This screening covered 6 crystals of space group C2/m. Their maximum atomic spin moment and density of states near the Fermi level were computed with PBEsol in GPAW and are collected in the table. The mean atomic mass is not a calculated result. It follows directly from the chemical formula.

| crystal | max. spin moment of an atom (μB) | mean atomic mass (u) | DOS within 0.2 eV of the Fermi level (states/eV per atom) |
|---|---|---|---|
| FeNiB8 | 0.5 | 20.1 | 0.4 |
| TiCr2S4 | 2.5 | 40.0 | 0.5 |
| MnCoPd2 | 3.5 | 81.7 | 1.0 |
| Co5Ir | 1.8 | 81.1 | 1.4 |
| Co2Rh3Ru | 1.2 | 87.9 | 1.4 |
| Ni4Pt | 0.7 | 86.0 | 1.6 |

At the two ends of the density of states near the Fermi level range stand Ni4Pt, at the top with 1.6 states/eV per atom, and FeNiB8, at the bottom with 0.4 states/eV per atom. Sorting the table by mean atomic mass shows the density of states near the Fermi level mostly increasing along with it.

MnCoPd2 goes against the trend when set beside Co5Ir. Its mean atomic mass is higher, 81.7 u against 81.1 u, while its density of states near the Fermi level is lower, 1.0 states/eV per atom against 1.4 states/eV per atom. For the other crystals the mean density of states near the Fermi level is 0.8 states/eV per atom, whereas the 3 crystals that contain cobalt average 1.3 states/eV per atom.